We ran PET-OMat-S calculations in UPET on 11 crystals of space group Fm-3m, and what you see in the table are the resulting mean nearest-neighbour distance and density. The mean atomic mass isn't something we calculated. It follows directly from the formula.

| crystal | mean atomic mass (u) | mean nearest-neighbour distance (Å) | density (g/cm³) |
|---|---|---|---|
| K2NiF6 | 28 | 2.0522 | 2.967 |
| La2VMnO6 | 48 | 2.1137 | 6.367 |
| RbLaV2O6 | 42 | 2.1254 | 5.795 |
| Sr2CrReO6 | 51 | 2.1400 | 6.823 |
| Co9S8 | 46 | 2.1506 | 5.503 |
| Ba2ZnOsO6 | 63 | 2.1633 | 7.544 |
| Cs2VTlF6 | 64 | 2.3334 | 5.056 |
| Rb2TeF6 | 46 | 2.3476 | 3.585 |
| AlCu7 | 59 | 2.5777 | 8.086 |
| CsTlBr3 | 115 | 3.1147 | 4.605 |
| Cs3As | 118 | 3.9018 | 4.300 |

A crystal with a higher mean atomic mass here usually also has a larger mean nearest-neighbour distance, though it isn't a strict rule. Against the trend, Sr2CrReO6 has a higher mean atomic mass than Rb2TeF6, 51 u against 46 u, and a mean nearest-neighbour distance that is smaller, 2.1400 Å against 2.3476 Å. For mean nearest-neighbour distance, the two ends are Cs3As at 3.9018 Å and K2NiF6 at 2.0522 Å.